Films that contain fluorine: computed electron affinity, band gap and ionisation energy

The table lists the electron affinity, band gap and ionisation energy of 10 films that contain fluorine, which we calculate with PBE0@PBE in GPAW. The crystal structures stem from an earlier relaxation with PBE.

| crystal | crystal structure | film | electron affinity (eV) | band gap (eV) | ionisation energy (eV) |
|---|---|---|---|---|---|
| SrZnPF(100) | P4/nmm | 6.1 Å | 2.52 | 2.2 | 4.73 |
| Ca2HF3(010) | – | 8 Å, H at the surface | 1.12 | 5.5 | 6.58 |
| SnF2(001) | P4_12_12 | 19.3 Å | 2.00 | 5.0 | 7.01 |
| Ca2BrF3(010) | – | 8 Å, Br at the surface | 2.54 | 4.7 | 7.19 |
| NaHClF(11-20) | R3m | 6.1 Å | 1.40 | 6.9 | 8.28 |
| SrCa2Br2F4(110) | – | 10 Å, Br at the surface | 2.61 | 6.2 | 8.83 |
| CaCdF4(101) | P4/mmm | 9.5 Å | 3.07 | 7.0 | 10.12 |
| SrMgF4(010) | Cmc2_1 | 14.7 Å | 0.96 | 9.2 | 10.16 |
| MgZnF4(100) | Cmmm | 10.1 Å | 3.80 | 7.3 | 11.08 |
| YF3(010) | Pnma | 10.4 Å | 1.13 | 10.2 | 11.37 |

- YF3(010) gives the largest band gap, 10.2 eV. At the other end, SrZnPF(100) gives 2.2 eV.
- In most cases a higher ionisation energy comes with a larger band gap.
- A case that does not fit is the comparison of Ca2BrF3(010) (ionisation energy 7.19 eV, band gap 4.7 eV) with Ca2HF3(010) (ionisation energy 6.58 eV, band gap 5.5 eV), where the higher ionisation energy is accompanied by a smaller band gap.